### Crystals that contain germanium compared by formation energy and mean nearest-neighbour distance

The formation energy and mean nearest-neighbour distance listed here for 12 crystals that contain germanium are calculated values (AM05, SIESTA). The mean atomic mass is not a calculated result but follows from the formula.

| crystal | structure | formation energy (eV/atom) | mean atomic mass (u) | mean nearest-neighbour distance (Å) |
|---|---|---|---|---|
| ZnGeN2 | Pna2_1 | -0.35 | 41.51 | 1.91 |
| MgGeN2 | P3m1 | -0.47 | 31.24 | 1.89 |
| MgGeP2 | P3m1 | -0.10 | 39.72 | 2.36 |
| GeSb2Te3Se | Imm2 | -0.04 | 111.13 | 2.80 |
| SiGe | Imm2 | 0.02 | 50.36 | 2.41 |
| MgGeAs2 | P3m1 | -0.10 | 61.69 | 2.47 |
| Si3GeO8 | P3m1 | -2.34 | 23.74 | 1.63 |
| Si4Ge5Sn | I-4 | 0.03 | 59.42 | 2.44 |
| InAg9GeBi | P3m1 | 0.04 | 113.94 | 2.90 |
| Si3GeO8 | R3m | -2.33 | 23.74 | 1.63 |
| SiGe3Sn2N8 | Pm | -0.11 | 42.53 | 1.86 |
| TiNbSiGe | Pmm2 | -0.46 | 60.37 | 2.61 |

The highest formation energy belongs to InAg9GeBi, at 0.04 eV/atom, and the lowest formation energy to Si3GeO8 (P3m1), at -2.34 eV/atom. On the whole, the mean atomic mass is higher for crystals whose formation energy is higher. An exception: MgGeP2 has a higher formation energy than TiNbSiGe (-0.10 eV/atom against -0.46 eV/atom), yet its mean atomic mass is lower (39.72 u against 60.37 u).